**Point defects in crystals that contain niobium: calculated defect formation energy and maximum shift of a host atom**

This table contains 15 point defects in crystals that contain niobium. Their defect formation energy and maximum shift of a host atom were computed in UPET with PET-MAD-S 1.6.

| crystal | crystal structure | defect | defect formation energy (eV) | max. shift of a host atom (Å) |
|---|---|---|---|---|
| TaNbC | P3m1 | Ta interstitial, cell of 28 atoms | 8.408 | 0.281 |
| Nb2AlC | P6_3/mmc | Al-on-C antisite, cell of 32 atoms | 6.143 | 0.178 |
| TaNb4N5 | P-6m2 | Ta vacancy, cell of 39 atoms | 3.095 | 0.143 |
| Hf3Nb5N8 | Pmm2 | N vacancy (site 1 of 4), cell of 31 atoms | 2.873 | 0.039 |
| Nb2InC | P6_3/mmc | Nb vacancy, cell of 31 atoms | 2.810 | 0.100 |
| Nb3Si | Pm-3n | Si vacancy, cell of 31 atoms | 2.651 | 0.032 |
| CaNbPd6 | P4/mmm | Pd vacancy (next to 2 Ca, 2 Nb and 8 Pd), cell of 31 atoms | 2.007 | 0.174 |
| HfTiNb2Si4 | R3m | Si vacancy (next to 3 Hf and 3 Ti), cell of 31 atoms | 1.769 | 0.195 |
| TiNbCN | R3m | C-on-N antisite, cell of 28 atoms | 1.494 | 0.043 |
| Ti2TaNbRu4 | R-3m | Ru-on-Ta antisite, cell of 32 atoms | 1.276 | 0.179 |
| TiTaNbO6 | C2/m | Nb-on-Ta antisite (site 1 of 2), cell of 36 atoms | 0.516 | 0.227 |
| NbPS | Immm | S-on-P antisite, cell of 30 atoms | 0.064 | 0.150 |
| TaNb2N3 | P-6m2 | Nb-on-Ta antisite, cell of 24 atoms | -0.049 | 0.015 |
| Nb3MoCN2 | I4mm | N-on-C antisite, cell of 35 atoms | -1.260 | 0.274 |
| Nb | bcc | N interstitial, cell of 33 atoms | -2.757 | 0.406 |

The maximum shift of a host atom ranges from 0.015 Å for the Nb-on-Ta antisite in TaNb2N3 to 0.406 Å for the N interstitial in Nb. The defect formation energy does not follow the maximum shift of a host atom in any clear way here. The maximum shift of a host atom of the Al-on-C antisite in Nb2AlC, 0.178 Å, is close to that of the Ru-on-Ta antisite in Ti2TaNbRu4, 0.179 Å. The defect formation energy, however, is 6.143 eV for the Al-on-C antisite in Nb2AlC and 1.276 eV for the Ru-on-Ta antisite in Ti2TaNbRu4. The defects are taken as neutral, and their energies refer to atoms exchanged with the pure elements.